Crystals of space group P3m1, minimum optical phonon frequency, density, elastic constant C11 and elastic constant C12 from calculation

For 10 crystals of space group P3m1, the minimum optical phonon frequency, density, elastic constant C11 and elastic constant C12 given below were calculated with PET-OMat-S using UPET.

| crystal | min. optical phonon at Γ (cm⁻¹) | density (g/cm³) | C11 (GPa) | C12 (GPa) |
|---|---|---|---|---|
| VMoC | 199 | 7.5 | 449 | 124.43 |
| ZrTiMoN3 | 123 | 7.2 | 368 | 179.32 |
| CoCu2Ru | 85 | 9.7 | 296 | 127.17 |
| TaNbWC3 | 64 | 12.4 | 535 | 204.24 |
| AlGa2SbN2 | 40 | 4.9 | 166 | 71.86 |
| Cu2AuSn | 40 | 10.7 | 84 | 90.60 |
| Ta2NbVSi2 | 40 | 9.2 | 218 | 115.03 |
| SnPbSbN | 19 | 7.9 | 79 | 40.08 |
| In2Au2Bi | 15 | 10.7 | 62 | 47.49 |
| Hg8SeS7 | 15 | 7.2 | 70 | 39.32 |

- Among these crystals the elastic constant C12 is highest for TaNbWC3 (204.24 GPa) and lowest for Hg8SeS7 (39.32 GPa).
- Elastic constant C12 and elastic constant C11 tend to rise together, a higher elastic constant C12 mostly going with a higher elastic constant C11.
- The tendency does not hold for ZrTiMoN3 and VMoC: the elastic constant C12 of ZrTiMoN3 is higher (179.32 GPa against 124.43 GPa), while its elastic constant C11 is lower (368 GPa against 449 GPa).